### Shear modulus, bulk modulus and volume per atom of elemental crystals

The shear modulus, bulk modulus and volume per atom shown for these 7 elemental crystals are calculated values, obtained with rVV10 in the unnamed code.

```
crystal  structure  shear modulus (GPa)  bulk modulus (GPa)  volume per atom (Å³)
C          diamond                  511              422.69                   5.8
Sc             fcc                   24               54.14                  24.3
Se          P3_121                   15               26.34                  26.8
Y              fcc                   23               41.84                  32.2
Te          P3_121                   16               28.05                  35.5
La             fcc                   15               27.95                  37.3
Ac             fcc                   14               25.98                  45.9
```

Where the shear modulus is higher, the bulk modulus is usually higher too. At the top stands C, whose bulk modulus of 422.69 GPa is the highest in the table. At the other end lies Ac, at 25.98 GPa.